Density of states near the Fermi level and maximum atomic spin moment of crystals that contain chlorine

The table below lists the density of states near the Fermi level and maximum atomic spin moment of 7 crystals that contain chlorine, all calculated with PBE in Quantum ESPRESSO 7.5. The crystal structures used here had been relaxed beforehand with another method, PBEsol.

| crystal | structure | DOS within 0.2 eV of the Fermi level (states/eV per atom) | max. spin moment of an atom (μB) |
|---|---|---|---|
| Cu2NCl | P3m1 | 0.943 | 0.16 |
| Tl2OsBr3Cl3 | Fmm2 | 0.492 | 1.06 |
| K2OsBr3Cl3 | Fmm2 | 0.527 | 1.11 |
| CsTiICl2 | P4/mmm | 0.720 | 1.47 |
| Mn2NCl | P-4m2 | 0.654 | 2.12 |
| Mn2NCl | P3m1 | 0.802 | 2.53 |
| Mn2PCl | P3m1 | 0.723 | 3.43 |

If we compare the maximum atomic spin moment with the density of states near the Fermi level, no clear pattern emerges from these crystals. Averaging the maximum atomic spin moment over the 3 crystals that contain manganese gives 2.69 μB, compared with 0.95 μB for the rest. The maximum atomic spin moment is largest for Mn2PCl, at 3.43 μB, and smallest for Cu2NCl, at 0.16 μB. Calculations of this kind do not show whether all of these crystals can actually be made, and some of them exist only on paper.